Calculations with PBEsol+D3, carried out in SIESTA, provide the effective electron mass and density of the 14 crystals that contain tellurium listed below.

| crystal | structure | electron mass (mₑ) | density (g/cm³) |
|---|---|---|---|
| Na2Te | antifluorite | 0.22 | 3.129 |
| Al3InHg2Te8 | C2 | 0.19 | 6.062 |
| Ga4TeSe2S | P3m1 | 0.10 | 5.045 |
| ZnCd4HgTe6 | Pm | 0.05 | 6.301 |
| In2HgTe4 | I-4 | 0.05 | 6.697 |
| Rb2Te | antifluorite | 0.28 | 3.399 |
| K2Te | antifluorite | 0.28 | 2.637 |
| Zn5Te4Se | I-4 | 0.09 | 5.672 |
| MgCd2Te3 | P3m1 | 0.10 | 5.261 |
| Li2Te | antifluorite | 0.35 | 3.587 |
| Mg2TeSe | Pmn2_1 | 0.18 | 3.629 |
| Zn3Te2Se | P3m1 | 0.09 | 5.623 |
| Cd5Te4Se | I-4 | 0.06 | 5.951 |
| Al4Te2SeS | P3m1 | 0.45 | 3.688 |

A tendency is apparent: where the effective electron mass is larger, the density is usually lower. This does not hold for Al4Te2SeS and Na2Te. The effective electron mass is 0.45 mₑ for Al4Te2SeS and 0.22 mₑ for Na2Te, whereas the density is 3.688 g/cm³ for Al4Te2SeS and 3.129 g/cm³ for Na2Te, so that the density of Al4Te2SeS is higher. Substituting one element by its heavier group neighbours does not change the density monotonically (Li2Te 3.587 g/cm³, Na2Te 3.129 g/cm³, K2Te 2.637 g/cm³, Rb2Te 3.399 g/cm³).